## Table of calculated density and density of states near the Fermi level for crystals that contain tantalum

Calculations with CP2K 2026.2 at the optB88-vdW level yielded the density and density of states near the Fermi level reported below for 8 crystals that contain tantalum.

| crystal | structure | density (g/cm³) | DOS within 0.2 eV of the Fermi level (states/eV per atom) |
|---|---|---|---|
| Ta2C | CdI2 type | 14.90 | 0.2 |
| TaN | NiAs type | 14.98 | 0.3 |
| Hf2TaNbC4 | P4/mmm | 12.01 | 0.3 |
| ZrTa3C4 | Cmmm | 12.21 | 0.3 |
| TaVC2 | P4/mmm | 10.35 | 0.5 |
| TaPtSe4 | P2/m | 8.10 | 0.6 |
| TaPtTe4 | P2/m | 8.39 | 0.6 |
| TaNb2P3 | Immm | 7.70 | 0.7 |

The highest density of states near the Fermi level in the table is found for TaNb2P3, at 0.7 states/eV per atom, and the lowest for Ta2C, at 0.2 states/eV per atom. The density of states near the Fermi level tends to decrease as the density increases, so that crystals whose density is higher mostly show a lower density of states near the Fermi level. This trend does not hold for every pair, however. Of TaN and Ta2C, TaN has the higher density (14.98 g/cm³ against 14.90 g/cm³), yet its density of states near the Fermi level (0.3 states/eV per atom) is higher than that of Ta2C (0.2 states/eV per atom). For the 4 crystals that contain carbon, the mean density of states near the Fermi level amounts to 0.3 states/eV per atom, whereas the other crystals have a mean of 0.5 states/eV per atom.